This table collects calculated values of band gaps for 13 crystals that contain bromine. The calculations used LDA as implemented in Quantum ESPRESSO. The calculations start from structures relaxed with another method, r2SCAN. The mean atomic mass is not a result of the calculations. It follows directly from the formula.

| crystal | structure | mean atomic mass (u) | band gap (eV) |
|---|---|---|---|
| CsSnI2Br | P4/mmm | 117.1 | 0.32 |
| CsAuBr3 | I4/mmm | 113.9 | 0.60 |
| Cs4CdPb3Br12 | Im-3m | 111.2 | 1.39 |
| CsGeI2Br | P4/mmm | 107.8 | 0.50 |
| Cs2SnPbBr6 | Fm-3m | 107.1 | 0.94 |
| CsSnIBrCl | Pmmm | 98.8 | 0.32 |
| LaBr3 | P6_3/m | 94.7 | 3.11 |
| Rb2SnBr6 | Fm-3m | 85.5 | 1.06 |
| Cs2SnBr3Cl3 | R3m | 81.2 | 1.68 |
| La2Br3Cl3 | P-6 | 78.0 | 3.43 |
| Y2CdP2Br2 | R3m | 73.1 | 0.25 |
| NaSr2SiBr | P4mm | 61.2 | 0.00 |
| K2IBrO6 | R3m | 38.1 | 3.02 |

Of all crystals in the table, La2Br3Cl3 has the largest band gap, at 3.43 eV. The smallest band gap belongs to NaSr2SiBr, at 0.00 eV. Within this set, knowing the band gap of a crystal says little about its mean atomic mass.

Calculations with LDA usually underestimate band gaps compared with measurement. Such calculations cannot establish that all of these crystals can be made. Some of them have only been described on paper.